**Table of maximum zone-centre phonon frequency without LO shift, elastic constant C11, volume per atom and Fermi velocity for crystals of space group P3m1**

This table gives calculated maximum zone-centre phonon frequency without LO shift, elastic constant C11, volume per atom and Fermi velocity for 17 crystals of space group P3m1. The method is PBEsol, and the calculations were done in the unnamed plane-wave code.

| crystal | max. phonon at Γ, no LO shift (cm⁻¹) | C11 (GPa) | volume per atom (Å³) | mean Fermi velocity (×10⁵ m/s) |
|---|---|---|---|---|
| TaSiN2 | 940 | 447.87 | 10.9 | 2.1 |
| NbVC | 654 | 428.55 | 12.3 | 2.4 |
| HfMoCO | 683 | 445.67 | 11.2 | 2.4 |
| VMoSiC | 653 | 335.13 | 11.7 | 2.5 |
| TaAlCN | 730 | 337.08 | 12.4 | 2.6 |
| TaVCN | 713 | 572.54 | 9.9 | 2.9 |
| HfTiAsC | 591 | 213.41 | 14.4 | 3.0 |
| TiCoN2 | 638 | 429.08 | 9.5 | 3.0 |
| NbVCO | 705 | 496.87 | 9.9 | 3.1 |
| TaAlN2 | 677 | 322.47 | 11.8 | 3.2 |
| AlWCN | 760 | 354.32 | 11.7 | 4.0 |
| WMoSiGe | 432 | 285.75 | 15.1 | 4.2 |
| ZrHfCO | 638 | 440.31 | 12.1 | 4.2 |
| CuAuPd2 | 238 | 270.56 | 14.5 | 4.2 |
| HfNbSi | 408 | 190.17 | 18.5 | 4.5 |
| WMoGeC | 596 | 431.76 | 12.8 | 4.6 |
| MgGeBiN | 625 | 64.15 | 21.5 | 5.0 |

The elastic constant C11 mostly runs against the volume per atom. A larger volume per atom usually comes with a lower elastic constant C11. Compare WMoGeC with VMoSiC. With 12.8 Å³ against 11.7 Å³, WMoGeC has the larger volume per atom. Its elastic constant C11, however, is higher, at 431.76 GPa against 335.13 GPa. Splitting the table helps here. The 4 crystals that contain vanadium have a mean elastic constant C11 of 458.27 GPa, the others one of 325.58 GPa. Among these crystals, TaVCN has the highest elastic constant C11 (572.54 GPa) and MgGeBiN the lowest elastic constant C11 (64.15 GPa).